## The bulk modulus and mean nearest-neighbour distance of crystals with the cubic Laves structure from calculation

For each of 8 crystals with the cubic Laves structure, we calculated the bulk modulus and mean nearest-neighbour distance with SevenNet-l3i5, using SevenNet 0.13.0, and the results are collected in the table below.

| crystal | bulk modulus (GPa) | mean nearest-neighbour distance (Å) |
|---|---|---|
| NbZn2 | 147.2 | 2.668 |
| HfNb2 | 139.3 | 2.920 |
| LuAl2 | 83.6 | 2.899 |
| CaAl2 | 57.9 | 2.999 |
| SrAl2 | 48.6 | 3.098 |
| BaAl2 | 45.7 | 3.203 |
| Li2Lu | 30.0 | 3.029 |
| Li2La | 23.8 | 3.205 |

The bulk modulus runs against the mean nearest-neighbour distance here. In most pairs of crystals, the one with the larger mean nearest-neighbour distance has the lower bulk modulus. Not every pair follows this pattern. Compare HfNb2 and LuAl2: HfNb2 has the larger mean nearest-neighbour distance, 2.920 Å to 2.899 Å, and still its bulk modulus, 139.3 GPa, is higher than the 83.6 GPa of LuAl2. Although the mean nearest-neighbour distance is almost equal for HfNb2 (2.920 Å) and LuAl2 (2.899 Å), their bulk modulus differs clearly, 139.3 GPa against 83.6 GPa. In the series CaAl2 2.999 Å, SrAl2 3.098 Å, BaAl2 3.203 Å, only one element changes, moving down its group of the periodic table, and the mean nearest-neighbour distance increases each time. Of all the crystals in the table, Li2La has the largest mean nearest-neighbour distance, at 3.205 Å, and NbZn2 the smallest mean nearest-neighbour distance, at 2.668 Å.